## Results for Young's modulus, mean nearest-neighbour distance and elastic constant C11 of crystals that contain sulfur

The following table gives the calculated Young's modulus, mean nearest-neighbour distance and elastic constant C11 of 15 crystals that contain sulfur. The calculations were carried out with LDA in CP2K 2026.2.

| crystal | Young's modulus (GPa) | mean nearest-neighbour distance (Å) | C11 (GPa) |
|---|---|---|---|
| In2GeTe3S (R3m) | 57 | 2.7854 | 94.35 |
| Sn3SeS5 (P3m1) | 63 | 2.5764 | 135.93 |
| Sn2TeSeS2 (P3m1) | 42 | 2.6778 | 94.35 |
| MgCdSeS (R3m) | 47 | 2.4895 | 86.72 |
| Zn3HgSe2S2 (P3m1) | 72 | 2.3644 | 107.38 |
| GeSnSeS (P3m1) | 42 | 2.6141 | 59.20 |
| Pb3SeS2 (I4/mmm) | 90 | 2.9002 | 108.64 |
| AlInS3 (P6_3/mmc) | 92 | 2.3972 | 126.53 |
| Bi3SbS6 (R3m) | 75 | 2.7485 | 109.90 |
| Ge2SnS3 (P3m1) | 80 | 2.5995 | 118.29 |
| GaInSeS (R3m) | 50 | 2.4771 | 93.82 |
| ZnCdSeS (R3m) | 64 | 2.4212 | 103.25 |
| ZrSeS (P3m1) | 69 | 2.5699 | 135.28 |
| TiSnSeS3 (P3m1) | 69 | 2.4893 | 147.96 |
| CdHg2Te2S (P3m1) | 39 | 2.6562 | 72.91 |

The Young's modulus tends to be higher where the elastic constant C11 is higher. An exception is provided by Sn3SeS5 and Pb3SeS2. The elastic constant C11 is higher for Sn3SeS5, at 135.93 GPa compared with 108.64 GPa, yet the Young's modulus of Sn3SeS5 is lower, at 63 GPa compared with 90 GPa. At one end of the range lies AlInS3, with a Young's modulus of 92 GPa, and at the other end lies CdHg2Te2S, with a Young's modulus of 39 GPa. The mean Young's modulus is 46 GPa among the 3 crystals that contain tellurium and 68 GPa among the remaining ones. Whether each of these crystals can actually be made is not established by such calculations. Some are known only as computed structures.